**Crystals of four elements: volume per atom, minimum direct gap and effective electron mass**

We calculate the volume per atom, minimum direct gap and effective electron mass of 16 crystals of four elements with PBE, running the unnamed code, and collect the results in this table. The formula alone fixes the mean atomic mass, so this column is not a calculated result.

\begin{tabular}{lrrrrr}
\hline
crystal & structure & volume per atom (Å³) & minimum direct gap (eV) & mean atomic mass (u) & electron mass (mₑ) \\
\hline
BaSr2Zr3O9 & P-3m1 & 14.7 & 3.477 & 48.7 & 0.512 \\
K2AlAgCl6 & Fm-3m & 26.1 & 2.186 & 42.6 & 0.317 \\
YAl6InO12 & P1 & 11.1 & 3.645 & 27.9 & 0.368 \\
Ba3HfSn2O9 & P4/mmm & 14.7 & 1.532 & 64.8 & 0.234 \\
Al2Ga3InN6 & P3m1 & 12.1 & 1.034 & 38.5 & 0.184 \\
Zn2Al2CdO6 & R3m & 11.5 & 0.754 & 35.7 & 0.276 \\
BaSrZr2O6 & Pm & 14.8 & 3.329 & 50.3 & 0.556 \\
Ca4BiPO & I4mm & 24.8 & 1.210 & 59.5 & 0.261 \\
YSc2In3N6 & Cm & 12.8 & 1.515 & 50.6 & 0.200 \\
Sc3AlInN5 & R3m & 11.2 & 1.680 & 34.7 & 0.477 \\
Zn6TeSe4S & P3m1 & 24.0 & 0.337 & 72.3 & 0.094 \\
NaInSnO4 & Pmc2\_1 & 13.1 & 1.544 & 45.8 & 0.235 \\
Al3GaInAs5 & R3m & 24.7 & 0.334 & 64.0 & 0.047 \\
K4NbSbO6 & P3 & 18.1 & 2.893 & 38.9 & 1.696 \\
BaSr2Sn3O9 & P-3m1 & 14.1 & 1.052 & 54.2 & 0.165 \\
CaZr2SnO6 & P4/mmm & 14.3 & 2.638 & 43.7 & 0.717 \\
\hline
\end{tabular}

The table's largest minimum direct gap belongs to YAl6InO12 (3.645 eV), its smallest to Al3GaInAs5 (0.334 eV). The minimum direct gap and the effective electron mass tend to rise together: a larger minimum direct gap usually comes with a larger effective electron mass. Compare YAl6InO12 with CaZr2SnO6: YAl6InO12 has a larger minimum direct gap (3.645 eV against 2.638 eV), and still its effective electron mass is smaller (0.368 mₑ against 0.717 mₑ). A further exception involves YSc2In3N6 and Zn2Al2CdO6. YSc2In3N6 has the larger minimum direct gap (1.515 eV against 0.754 eV), but its effective electron mass is smaller (0.200 mₑ against 0.276 mₑ). Averaged over the 3 crystals that contain zirconium, the minimum direct gap comes to 3.148 eV. The other crystals give a mean of 1.517 eV.

The volumes here come from PBE, which usually makes them slightly larger than measured. The densities are therefore slightly too low.